Sodium-doped crystals that contain oxygen: change in volume per atom, substitution energy and maximum gap near the Fermi level

The following values are calculated, not measured: change in volume per atom, substitution energy and maximum gap near the Fermi level for 8 sodium-doped crystals that contain oxygen, obtained with PBEsol in the unnamed code.

\begin{tabular}{lrrrrr}
\hline
crystal & crystal structure & defect & change in volume (\%) & substitution energy (eV) & max. gap near the Fermi level (eV) \\
\hline
BaTiO3 & R3m & Na-doped, cell of 45 atoms & -0.961 & 4.76 & 2.26 \\
KNbO3 & Amm2 & Na-doped, cell of 30 atoms & -0.644 & 0.31 & 1.97 \\
Ag3SO4F & P-43m & Na-doped, cell of 36 atoms & -0.457 & -3.63 & 0.70 \\
CaAl2O4 & P2\_1/m & Na-doped, cell of 28 atoms & 0.240 & 4.86 & 5.24 \\
MgO2 & Pa-3 & Na-doped, cell of 48 atoms & 1.607 & 3.96 & 3.79 \\
LiO & P6\_3/mmc & Na-doped, cell of 72 atoms & 1.710 & 0.96 & 2.18 \\
ZrO2 & P2\_1/c & Na-doped, cell of 24 atoms & 2.234 & 11.80 & 3.46 \\
Li7TaO6 & R3 & Na-doped, cell of 28 atoms & 3.565 & 1.41 & 4.38 \\
\hline
\end{tabular}

Na-doped Ag3SO4F shows the smallest maximum gap near the Fermi level (0.70 eV), and Na-doped CaAl2O4 the largest (5.24 eV). Crystals with a larger maximum gap near the Fermi level tend to have a higher substitution energy as well, although the trend is not strict. One departure from the trend: Na-doped Li7TaO6 has a larger maximum gap near the Fermi level than Na-doped BaTiO3 (4.38 eV versus 2.26 eV), while its substitution energy is lower (1.41 eV versus 4.76 eV).

The defects are neutral, and their energies refer to atoms exchanged with the pure elements.